### Table of net spin moment per atom, degree of spin polarisation near the Fermi level, volume per atom and density of states near the Fermi level for crystals of space group R3m

I ran PBEsol calculations in the unnamed code on 9 crystals of space group R3m to get their net spin moment per atom, degree of spin polarisation near the Fermi level, volume per atom and density of states near the Fermi level. The table gives the results.

```
crystal	net moment per atom (μB)	degree of spin polarisation (%)	volume per atom (Å³)	DOS within 0.2 eV of the Fermi level (states/eV per atom)
Al5CoNi	0.074	9.3	13.806	0.455
Al4CoAs4Se	0.170	13.0	21.816	0.283
Hf2VMo2N5	0.035	13.8	10.341	0.445
Mn2NiAuSb2	1.481	24.5	18.811	0.285
Ni3Ag4Rh	0.200	48.2	13.966	1.133
Co3Ni3Ir	1.002	49.1	11.186	1.347
CoNi3Ag4	0.381	64.0	13.646	1.080
Co3Ni3Pd	1.035	70.5	11.140	1.139
CoNi2Pd2	0.755	71.7	12.298	1.328
```

On the whole, the degree of spin polarisation near the Fermi level is higher where the density of states near the Fermi level is higher. An exception I find is Al5CoNi, whose density of states near the Fermi level (0.455 states/eV per atom) is higher than that of Mn2NiAuSb2 (0.285 states/eV per atom) while its degree of spin polarisation near the Fermi level (9.3 %) is lower than that of Mn2NiAuSb2 (24.5 %). Of all entries, Co3Ni3Ir comes out with the highest density of states near the Fermi level (1.347 states/eV per atom), while Al4CoAs4Se has the lowest (0.283 states/eV per atom).